The table below holds the distance to the site's neighbours, change in volume per atom and maximum gap near the Fermi level of 11 point defects in crystals that contain arsenic. All values were calculated with r2SCAN in VASP.

| crystal | crystal structure | defect | mean distance to neighbours (Å) | change in volume (%) | max. gap near the Fermi level (eV) |
|---|---|---|---|---|---|
| Tl3AsSe3 | R3m | I-doped, cell of 28 atoms | 3.40 | 1.905 | 0.615 |
| Al2SbAs | P-4m2 | Cd-doped, cell of 32 atoms | 2.70 | 0.954 | 0.879 |
| Ga2AsP | P-4m2 | 5% Hg | 2.54 | 0.806 | 1.352 |
| Tl2SnAs2S6 | P-3 | Cd-doped, cell of 33 atoms | 2.54 | 0.746 | 1.311 |
| Cs2Al2As2O7 | Imm2 | F-doped, cell of 26 atoms | 1.82 | 0.438 | 3.694 |
| Al2GaAs3 | P3m1 | 25% Si | 2.40 | -0.291 | 1.145 |
| GaB2As3 | Imm2 | 10% C | 2.11 | -0.319 | 0.464 |
| In4As3P | Cm | 16.7% Si | 2.58 | -0.388 | 0.269 |
| Ga6SbAs5 | R3 | 20% Si | 2.39 | -0.803 | 0.316 |
| Al2AsP | Pm | 8.33% C | 2.00 | -2.199 | 1.560 |
| Al5GaAs2P4 | Cm | 25% C | 2.03 | -8.400 | 1.139 |

- Of the crystals listed, I-doped Tl3AsSe3 has the largest change in volume per atom, at 1.905 %, and Al5GaAs2P4 with 25% C the smallest change in volume per atom, at -8.400 %.
- Where the distance to the site's neighbours is larger, the change in volume per atom is mostly larger too.
- The tendency does not hold for Ga6SbAs5 with 20% Si and F-doped Cs2Al2As2O7: the distance to the site's neighbours of Ga6SbAs5 with 20% Si is larger (2.39 Å against 1.82 Å), but its change in volume per atom, -0.803 %, is smaller than that of F-doped Cs2Al2As2O7, 0.438 %.
- The comparison of In4As3P with 16.7% Si with Al2GaAs3 with 25% Si runs counter to the tendency as well: a larger distance to the site's neighbours, 2.58 Å as opposed to 2.40 Å, goes with a change in volume per atom that is smaller, -0.388 % as opposed to -0.291 %.
- The 4 crystals that contain phosphorus have a mean change in volume per atom of -2.545 %, the others one of 0.376 %.
- Al2AsP with 8.33% C and Al5GaAs2P4 with 25% C have nearly the same distance to the site's neighbours, 2.00 Å and 2.03 Å, but clearly different values of change in volume per atom, -2.199 % and -8.400 %.